We calculated the mean nearest-neighbour distance and surface energy of 10 films that contain titanium with EAM, using LAMMPS 22 Jul 2025, and collected the results in the table.

```
crystal	crystal structure	film	mean nearest-neighbour distance (Å)	surface energy (J/m²)
TiNiCu(110)	I4mm	11.1 Å	2.5336	1.6
TiAlCu2(110)	P4mm	6.2 Å	2.5771	1.4
TiCu(100)	P4/nmm	4.7 Å	2.6073	1.7
TiMo5(100)	P2/m	10.9 Å	2.6735	2.6
TiAu4(110)	I4/m	4.6 Å	2.6837	1.1
TiMo(001)	P2_1/m	20.2 Å	2.6984	1.7
TiW4(100)	C2/m	19.4 Å	2.7129	3.2
Ti3Mo4(110)	C2/m	12.7 Å	2.7264	2.1
TiAl4(11-20)	R-3m	4.4 Å	2.7361	1.2
TiTa3(110)	Fm-3m	7.0 Å	2.8000	1.8
```

Compare the mean nearest-neighbour distance and surface energy columns: no clear pattern links them.